## Calculated net spin moments per atom for crystals of space group Im-3

Here we look at 8 crystals of space group Im-3. Their net spin moments per atom were calculated with r2SCAN in VASP and are given in the table. The calculations start from structures that had already been relaxed with PBE+U. The mean atomic mass in the table is not a result of the calculations. It follows directly from the formula.

```
crystal      net moment per atom (μB)  mean atomic mass (u)
NaMn7O12                         1.30                  30.0
KMn7O12                          1.30                  30.8
RbMn7O12                         1.30                  33.1
Mn3Co4AgO12                      0.90                  35.0
Mn3CdRu4O12                      0.85                  43.7
LiCo3Ru4O12                      0.44                  39.0
YFe3Ni4O12                       0.25                  34.2
LiCo3Pt4O12                      0.13                  57.8
```

If we split the table, the 5 crystals that contain manganese come to a mean net spin moment per atom of 1.13 μB, compared with 0.27 μB for the others. On the whole, the mean atomic mass goes down as the net spin moment per atom goes up: where the net spin moment per atom is larger, the mean atomic mass tends to be lower. Mn3CdRu4O12 and YFe3Ni4O12 go against this. Although Mn3CdRu4O12 has the larger net spin moment per atom of the two, 0.85 μB against 0.25 μB, its mean atomic mass is higher, 43.7 u against 34.2 u.